### Band gap, ionisation energy and electron affinity for a set of films that contain gallium

Calculations with PBE, carried out in SIESTA 5.4.2, yielded the band gap, ionisation energy and electron affinity of the 13 films that contain gallium shown in the table. The structures used had been relaxed beforehand with PBEsol.

<table>
<tr><th>crystal</th><th>crystal structure</th><th>film</th><th>band gap (eV)</th><th>ionisation energy (eV)</th><th>electron affinity (eV)</th></tr>
<tr><td>Mg4GaBi(11-20)</td><td>R-3m</td><td>4.7 Å</td><td>0.30</td><td>3.343</td><td>3.039</td></tr>
<tr><td>AlGa4SbAs4(010)</td><td>Cm</td><td>8.2 Å</td><td>0.99</td><td>4.820</td><td>3.834</td></tr>
<tr><td>AlGa2SbP2(11-20)</td><td>–</td><td>8 Å, Sb at the surface</td><td>0.92</td><td>4.864</td><td>3.947</td></tr>
<tr><td>Ga2SbAs(11-20)</td><td>R3m</td><td>4.2 Å</td><td>1.34</td><td>4.872</td><td>3.528</td></tr>
<tr><td>AlGaAsP(010)</td><td>Pmc2_1</td><td>13.6 Å</td><td>1.05</td><td>5.005</td><td>3.956</td></tr>
<tr><td>GaIn4Sb2P3(11-20)</td><td>R3m</td><td>4.3 Å</td><td>1.63</td><td>5.043</td><td>3.418</td></tr>
<tr><td>AlGa3AsP3(11-20)</td><td>R3m</td><td>7.8 Å</td><td>1.19</td><td>5.263</td><td>4.076</td></tr>
<tr><td>Al2Ga3AsP4(010)</td><td>Cm</td><td>5.8 Å</td><td>0.38</td><td>5.338</td><td>4.961</td></tr>
<tr><td>Ga2Se3(010)</td><td>Cc</td><td>5.8 Å</td><td>1.44</td><td>5.420</td><td>3.978</td></tr>
<tr><td>GaN(10-10)</td><td>wurtzite</td><td>11.0 Å</td><td>1.72</td><td>5.568</td><td>3.845</td></tr>
<tr><td>MgScGaO4(11-20)</td><td>R3m</td><td>6.6 Å</td><td>3.34</td><td>5.707</td><td>2.362</td></tr>
<tr><td>Al2Ga2GeO8(001)</td><td>C2/m</td><td>22.9 Å</td><td>1.46</td><td>6.653</td><td>5.196</td></tr>
<tr><td>AlGaO3(11-20)</td><td>R-3</td><td>4.9 Å</td><td>2.11</td><td>6.729</td><td>4.619</td></tr>
</table>

In most cases, the ionisation energy is higher where the band gap is larger. The tendency is not followed by Ga2SbAs(11-20) and Al2Ga3AsP4(010). Although the band gap of Ga2SbAs(11-20) is larger (1.34 eV against 0.38 eV), its ionisation energy is lower than that of Al2Ga3AsP4(010) (4.872 eV against 5.338 eV). A similar exception is presented by GaIn4Sb2P3(11-20) in comparison with Ga2Se3(010). Although a larger band gap is computed for GaIn4Sb2P3(11-20) (1.63 eV, against 1.44 eV for Ga2Se3(010)), an ionisation energy of 5.043 eV is obtained, which is lower than the value of 5.420 eV for Ga2Se3(010). Values of ionisation energy extend from 3.343 eV, calculated for Mg4GaBi(11-20), up to 6.729 eV, calculated for AlGaO3(11-20).